For 8 films that contain gallium, this entry gives surface energy, ionisation energy and band gap as obtained from PBEsol calculations in VASP 6.6.1.

```json
[
  {"crystal": "GaIn4SbAs4(11-20)", "crystal structure": "R3m", "film": "8.6 Å", "surface energy (J/m²)": 0.53, "ionisation energy (eV)": 4.841, "band gap (eV)": 0.83},
  {"crystal": "GaAs(110)", "crystal structure": "zinc blende", "film": "18.1 Å", "surface energy (J/m²)": 0.69, "ionisation energy (eV)": 4.896, "band gap (eV)": 0.76},
  {"crystal": "Ga5As4P(11-20)", "crystal structure": "R3m", "film": "6.0 Å", "surface energy (J/m²)": 0.75, "ionisation energy (eV)": 5.079, "band gap (eV)": 0.18},
  {"crystal": "GaCuSe2(110)", "crystal structure": "I-42d", "film": "13.8 Å", "surface energy (J/m²)": 0.43, "ionisation energy (eV)": 5.085, "band gap (eV)": 0.84},
  {"crystal": "AlGa4P5(11-20)", "crystal structure": "R3m", "film": "3.9 Å", "surface energy (J/m²)": 0.72, "ionisation energy (eV)": 5.667, "band gap (eV)": 1.83},
  {"crystal": "Li2AlGaO4(010)", "crystal structure": "C2/m", "film": "7.1 Å", "surface energy (J/m²)": 1.90, "ionisation energy (eV)": 5.841, "band gap (eV)": 2.67},
  {"crystal": "AlGaO3(100)", "crystal structure": "C2/m", "film": "11.7 Å", "surface energy (J/m²)": 0.77, "ionisation energy (eV)": 6.833, "band gap (eV)": 3.12},
  {"crystal": "GaPN2O(010)", "crystal structure": "Cm", "film": "13.2 Å", "surface energy (J/m²)": 2.13, "ionisation energy (eV)": 7.206, "band gap (eV)": 2.86}
]
```

A higher ionisation energy goes, on the whole, with a higher surface energy. Against the trend, GaCuSe2(110) combines a higher ionisation energy than GaAs(110) (5.085 eV versus 4.896 eV) with a lower surface energy (0.43 J/m² versus 0.69 J/m²).